## Table of defect formation energy and outward shift of the neighbours, point defects in crystals that contain sulfur

This table holds calculated defect formation energy and outward shift of the neighbours for 20 point defects in crystals that contain sulfur. The method was PET-OMAD-S, and the program was UPET 0.3.1.

| crystal | crystal structure | defect | defect formation energy (eV) | mean outward shift of neighbours (Å) |
|---|---|---|---|---|
| Sn4TeSe2S5 | Cm | Se-on-S antisite (site 3 of 4), cell of 24 atoms | 0.17 | 0.014 |
| Zn3CdSeS3 | Cm | Zn-on-S antisite (site 4 of 6), cell of 32 atoms | 4.16 | 0.033 |
| NbPS | Immm | S-on-P antisite, cell of 30 atoms | 0.19 | 0.035 |
| Cd2SeS | P3m1 | Cd vacancy (next to 3 S and 1 Se), cell of 35 atoms | 3.52 | -0.138 |
| HfSnTe2S2 | Imma | S-on-Sn antisite, cell of 24 atoms | 1.94 | -0.078 |
| Cd4SeS3 | P-43m | S-on-Se antisite, cell of 32 atoms | -0.16 | -0.087 |
| Zn2Cd4SeS5 | Cm | S vacancy (site 3 of 5), cell of 23 atoms | 2.41 | -0.239 |
| Cd5HgSe3S3 | P3m1 | S vacancy (site 3 of 3), cell of 35 atoms | 2.69 | -0.376 |
| Sn3SeS2 | P-3m1 | S-on-Se antisite, cell of 24 atoms | -0.01 | -0.050 |
| Zn5Se2S3 | R3m | S vacancy (site 3 of 3), cell of 29 atoms | 3.66 | -0.235 |
| As4Se3S3 | – | As-on-S antisite (site 2 of 3), sheet, cell of 30 atoms | 0.67 | -0.071 |
| NbS2 | – | Nb vacancy, sheet, cell of 35 atoms | 1.52 | -0.070 |
| Mg2Zn2SeS3 | P3m1 | Se-on-S antisite (next to 3 Mg and 1 Zn), cell of 32 atoms | 0.52 | 0.081 |
| BaPbSO6 | F-43m | Ba vacancy, cell of 35 atoms | 7.39 | 0.233 |
| LiTi2S4 | spinel | Ti-on-Li antisite, cell of 28 atoms | 0.91 | -0.014 |
| Cd4HgS5 | R3m | S vacancy (site 3 of 5), cell of 29 atoms | 2.10 | -0.288 |
| Zn4TeSe2S | P-42m | Se-on-S antisite, cell of 32 atoms | 0.21 | 0.096 |
| Sn3Pb3Te2SeS3 | Cm | S-on-Pb antisite (site 2 of 2), cell of 36 atoms | 1.82 | 0.074 |
| Pb2SeS | P3m1 | Se-on-S antisite, cell of 36 atoms | -0.02 | 0.075 |
| CaYPS | Pmmm | Y vacancy, −1.6% biaxial strain in the (100) plane, cell of 31 atoms | 7.00 | 0.069 |

The outward shift of the neighbours gives no useful guide to the defect formation energy for these crystals. The outward shift of the neighbours spans from -0.376 Å for the S vacancy in Cd5HgSe3S3 to 0.233 Å for the Ba vacancy in BaPbSO6. The defects carry no charge. Atoms added or removed are exchanged with the pure elements.